Calculated values of distance to the site's neighbours and change in volume per atom: point defects in crystals that contain oxygen

Calculated distance to the site's neighbours and change in volume per atom are given below for 9 point defects in crystals that contain oxygen. All values were obtained with PBEsol using VASP.

```
crystal   crystal structure                                                              defect  mean distance to neighbours (Å)  change in volume (%)
Ca3GeO                Pm-3m                                          Cl-doped, cell of 40 atoms                            2.551                 4.002
In2O3                  R-3c                                                              25% Ce                            2.359                 6.936
RuO2                 rutile                                                            6.25% Cl                            2.201                 3.851
Ga2O3                  R-3c                                                            12.5% Zr                            2.117                 6.638
Al2O3                  C2/m                                          Mg-doped, cell of 30 atoms                            2.057                 1.913
ReMoO6                 P4mm                                                             8.33% F                            2.014                 1.080
ZrTi3O8                Cmmm                                          Pd-doped, cell of 24 atoms                            1.996                 0.331
MgAlInO4               Imma                                          Co-doped, cell of 28 atoms                            1.966                −0.231
MgZn3O4                P3m1  Li-doped, −2% biaxial strain in the (0001) plane, cell of 32 atoms                            1.955                −0.651
```

Where the distance to the site's neighbours is larger, the change in volume per atom is usually larger too, although the relation is not strict. The tendency does not hold for Cl-doped Ca3GeO and In2O3 with 25% Ce. Although Cl-doped Ca3GeO has a larger distance to the site's neighbours (2.551 Å, against 2.359 Å for In2O3 with 25% Ce), its change in volume per atom of 4.002 % is smaller than the 6.936 % of In2O3 with 25% Ce.